**Crystals that contain cobalt: longitudinal speed of sound, transverse speed of sound, density of states near the Fermi level and Poisson's ratio**

This table lists the longitudinal speed of sound, transverse speed of sound, density of states near the Fermi level and Poisson's ratio of 6 crystals that contain cobalt, as calculated with optB88-vdW in VASP.

\begin{tabular}{lrrrrr}
\hline
crystal & structure & longitudinal speed of sound (km/s) & transverse speed of sound (km/s) & DOS within 0.2 eV of the Fermi level (states/eV per atom) & Poisson's ratio \\
\hline
Al2CoNi & Heusler & 6.35 & 3.137 & 0.65 & 0.339 \\
Al2CoPt & Heusler & 5.29 & 2.703 & 0.37 & 0.324 \\
FeCo3 & Cu3Au type & 6.06 & 3.141 & 1.11 & 0.316 \\
Al2Co & antifluorite & 6.63 & 3.465 & 0.63 & 0.312 \\
Co3W & Cu3Au type & 6.08 & 3.410 & 0.70 & 0.271 \\
Al3Co2 & P-3m1 & 7.08 & 3.994 & 0.80 & 0.267 \\
\hline
\end{tabular}

As a rule, a higher Poisson's ratio goes with a lower transverse speed of sound in this table, though not in every case. One exception is Al2CoNi: its Poisson's ratio is higher than that of Al2CoPt (0.339 against 0.324), yet its transverse speed of sound is higher (3.137 km/s against 2.703 km/s).